**Crystals that contain cadmium: elastic constant C12, maximum zone-centre phonon frequency without LO shift and elastic constant C11**

The table below lists the elastic constant C12, maximum zone-centre phonon frequency without LO shift and elastic constant C11 of 13 crystals that contain cadmium, all calculated with r2SCAN in the unnamed code.

\begin{tabular}{lrrrr}
\hline
crystal & structure & C12 (GPa) & max. phonon at Γ, no LO shift (cm⁻¹) & C11 (GPa) \\
\hline
Be3CdSeS3 & R3m & 43.04 & 623.15 & 133.59 \\
CdHgTeSe & P3m1 & 39.56 & 171.57 & 63.71 \\
CdTe & wurtzite & 33.14 & 142.14 & 59.30 \\
CdHg2Te2Se & P3m1 & 34.74 & 157.16 & 65.92 \\
Ga2CdO4 & spinel & 161.55 & 720.78 & 222.89 \\
GaCd2CuS4 & I-42m & 58.60 & 328.97 & 87.20 \\
InCd3 & Cu3Au type & 35.22 & 117.19 & 80.60 \\
Mg2ZnCdO4 & P3m1 & 95.48 & 640.94 & 171.10 \\
Li2CdPt & F-43m & 71.48 & 361.38 & 76.25 \\
LaCd2Ge2 & P-3m1 & 41.25 & 171.68 & 107.26 \\
Mg2ZnCdO4 & P4/mmm & 119.32 & 572.12 & 260.01 \\
CsCd4P3 & R-3m & 35.78 & 274.28 & 89.95 \\
Al3Cd & P-6m2 & 60.70 & 320.57 & 113.89 \\
\hline
\end{tabular}

On the whole, crystals with a higher elastic constant C12 also have a higher maximum zone-centre phonon frequency without LO shift. The tendency is not without exceptions. Li2CdPt goes against this: its elastic constant C12 is higher than that of Be3CdSeS3 (71.48 GPa against 43.04 GPa), yet its maximum zone-centre phonon frequency without LO shift is lower (361.38 cm⁻¹ against 623.15 cm⁻¹). The maximum zone-centre phonon frequency without LO shift is highest for Ga2CdO4 (720.78 cm⁻¹) and lowest for InCd3 (117.19 cm⁻¹).